Calculations with HSEsol in the unnamed plane-wave code provided the mean nearest-neighbour distance and density of 11 crystals that contain nitrogen, which are presented in the following table. The column for mean atomic mass is derived from the chemical formulae rather than from the calculations.

```
crystal	mean nearest-neighbour distance (Å)	density (g/cm³)	mean atomic mass (u)
Y3CdN (Pm-3m)	2.589	5.970	79
VMoN (Imma)	2.002	8.333	54
HfTa2NbN4 (Pmm2)	2.202	13.297	86
Nb4WC2N3 (P-6m2)	2.196	9.792	62
Ti2N (CdI2 type)	2.065	5.104	37
Ta2NbRuN4 (Pmm2)	2.080	12.176	76
Zr4CN2 (I-4m2)	2.240	6.972	58
CuBC4N4 (P-43m)	1.268	1.895	18
Hf2Nb2CN3 (P4mm)	2.171	11.221	75
TiMoN (Imma)	2.016	7.574	53
Mg2ZnC3N6 (C2/m)	1.457	3.060	20
```

In the majority of cases, the crystals of higher mean atomic mass are also those of larger mean nearest-neighbour distance. One departure from the trend concerns Ta2NbRuN4 and Zr4CN2. With 76 u against 58 u, Ta2NbRuN4 has the higher mean atomic mass, but its mean nearest-neighbour distance (2.080 Å) is smaller than that of Zr4CN2 (2.240 Å). Of all entries, Y3CdN has the largest mean nearest-neighbour distance and CuBC4N4 the smallest mean nearest-neighbour distance, at 2.589 Å and 1.268 Å respectively.